Formation energy, elastic constant C13, elastic constant C33 and minimum optical phonon frequency of crystals that contain scandium

The table below lists the formation energy, elastic constant C13, elastic constant C33 and minimum optical phonon frequency of 14 crystals that contain scandium, calculated with SevenNet-l3i5 in SevenNet.

```
crystal              formation energy (eV/atom)  C13 (GPa)  C33 (GPa)  min. optical phonon at Γ (cm⁻¹)
ScBN2 (R3m)                              -0.794        104        386                            154.0
Y2Sc3N5 (R-3m)                           -1.816         92        346                             95.0
Sc4GaN5 (I4/mmm)                         -1.561        130        345                            -74.1
ScZnAlO4 (R3m)                           -2.738        120        292                            107.8
Y2ScGaN4 (I4/mmm)                        -1.212        120        245                           -182.2
ScZnInO4 (R3m)                           -2.177         86        209                             78.6
Sc5AlN6 (P31m)                           -1.696         97        204                            170.3
ScIn5N6 (R3)                             -0.222         87        196                             84.5
YScTi2O6 (P3m1)                          -3.030         98        181                             74.7
LuScBi2O6 (P3m1)                         -2.262        115        153                             43.6
LaScO3 (P3m1)                            -3.340         56        100                            118.0
Sc2ZnAl (P4/mmm)                         -0.453         78         92                            144.1
Sc2Pb3O5F2 (I4/mmm)                      -2.404         42         87                            -96.5
Sc2TeO2 (I4/mmm)                         -2.739         29         84                            -45.2
```

- The elastic constant C33 ranges from 84 GPa for Sc2TeO2 to 386 GPa for ScBN2.
- The elastic constant C13 tends to be higher where the elastic constant C33 is higher, although the trend is not strict.
- An exception is Y2Sc3N5: its elastic constant C33 (346 GPa) is higher than that of LuScBi2O6 (153 GPa), yet its elastic constant C13 (92 GPa) is lower than that of LuScBi2O6 (115 GPa).
- For the 6 crystals that contain nitrogen, the mean elastic constant C33 amounts to 287 GPa. The remaining crystals average 150 GPa.

As is customary, an imaginary phonon frequency is given in the table as a negative value, which signals that the structure is not stable in its present form.